## Crystals of space group Fm-3m and their computed Fermi velocity and lattice parameter a

We computed Fermi velocity and lattice parameter a with PBE in CP2K for 14 crystals of space group Fm-3m, and the table gives the results.

```
crystal  mean Fermi velocity (×10⁵ m/s)  a (Å)
Hf3Sn                             2.094  7.050
Ti3Sn                             2.155  6.626
Zr3Sn                             2.181  7.099
Ni3Pd                             2.395  5.832
GaFe3                             2.575  5.806
AlFe3                             2.628  5.775
Ni3Sn                             4.385  5.968
AlW3                              4.576  6.307
W3Mo                              5.163  6.347
ZrZn3                             5.168  6.420
TaNb3                             5.312  6.641
Li3Pt                             6.364  6.073
TaW3                              7.535  6.405
Si3Sn                            11.423  6.656
```

Sorting the table by Fermi velocity does not bring the lattice parameter a into any clear order.